# Computed formation energy and band gap across crystals of space group Imma that contain oxygen

So far, 8 crystals of space group Imma that contain oxygen have been calculated with PBE in CP2K 2026.2, and their formation energy and band gap are listed in the table.

| crystal | formation energy (eV/atom) | band gap (eV) |
|---|---|---|
| KTeSeO6 | -0.7097 | 0.0 |
| VO2 | -2.3664 | 0.0 |
| RbTeSeO6 | -0.7194 | 0.0 |
| CsTeSeO6 | -0.7193 | 0.0 |
| GaInCuO4 | -1.2695 | 0.6 |
| InGaZnO4 | -1.5764 | 1.5 |
| Mg2SnO4 | -2.1456 | 2.4 |
| SrHfO3 | -3.4358 | 4.1 |

Where the formation energy is higher, the band gap is usually smaller. For GaInCuO4 and VO2, things go the other way: GaInCuO4 leads in formation energy with -1.2695 eV/atom against -2.3664 eV/atom, but its band gap is larger, at 0.6 eV compared with 0.0 eV. Of the crystals listed, 3 contain selenium. Their mean band gap is 0.0 eV, while the remaining ones average 1.7 eV. As is usual for PBE, the band gaps here are likely smaller than measured ones.